Calculated net spin moments per atom for 8 crystals of three elements (PBE, CP2K 2026.2). Before these runs the structures were relaxed with a different method, PBEsol. The column of mean atomic mass was worked out from the formulae, not calculated.

```
crystal,mean atomic mass (u),net moment per atom (μB)
CeGa2Ir2 (I4/mmm),132.8,0.00
MnTeS (Pca2_1),71.5,0.38
KFeSe2 (C2/c),63.2,0.00
LiFe6Ge4 (R-3m),57.5,1.03
TiIn3N4 (Pm-3m),56.0,0.11
Y2Fe17C3 (R-3m),52.9,1.56
Fe2Ni2N (P4/mmm),48.6,1.23
Fe2NF (R-3m),36.2,0.79
```

Most crystals with a larger net spin moment per atom have a lower mean atomic mass, but the trend is not strict. The trend fails for Y2Fe17C3 and Fe2NF. Although the net spin moment per atom of Y2Fe17C3 is larger (1.56 μB, against 0.79 μB), its mean atomic mass is higher, at 52.9 u against 36.2 u. Split by whether they contain iron: 5 crystals do, with a mean net spin moment per atom of 0.92 μB, and the rest average 0.16 μB.